Listed below are the substitution energy and maximum gap near the Fermi level of 12 point defects in crystals that contain tantalum, as obtained from calculations at the PBE level with CP2K.

| crystal | crystal structure | defect | substitution energy (eV) | max. gap near the Fermi level (eV) |
|---|---|---|---|---|
| TaNb2N3 | Cm | Mo-doped, cell of 36 atoms | 1.6 | 0.404 |
| TaNbB2O8 | I-4m2 | Sn-doped, cell of 48 atoms | 7.9 | 2.925 |
| K2TaNbO6 | Pmm2 | Hf-doped, cell of 40 atoms | 0.4 | 1.898 |
| Li2TaNbS6 | Pmc2_1 | Hf-doped, cell of 40 atoms | -0.5 | 0.261 |
| Ta2Pb2O7 | Fd-3m | N-doped, cell of 44 atoms | 4.6 | 0.718 |
| LaLuTa2O8 | C2 | Nb-doped, cell of 24 atoms | 0.9 | 3.639 |
| YTaO4 | P2/c | Lu-doped, cell of 24 atoms | 0.3 | 4.127 |
| LuTaO4 | P2/c | Nb-doped, cell of 24 atoms | 1.0 | 3.766 |
| LaTi2TaO8 | I-4m2 | Sb-doped, cell of 36 atoms | 7.9 | 1.069 |
| TaSbO5 | Pm | Sn-doped, cell of 28 atoms | -0.2 | 1.174 |
| TaNO | P2_1/c | Nb-doped, cell of 24 atoms | 0.9 | 1.896 |
| LiTaO3 | R3c | Hf-doped, cell of 40 atoms | 1.2 | 3.623 |

The maximum gap near the Fermi level ranges from 0.261 eV for Hf-doped Li2TaNbS6 to 4.127 eV for Lu-doped YTaO4. For the crystals listed, maximum gap near the Fermi level and substitution energy appear to be unrelated, at least in any clear way. All defects are taken as neutral. Their energies are given for atoms exchanged with the pure elements.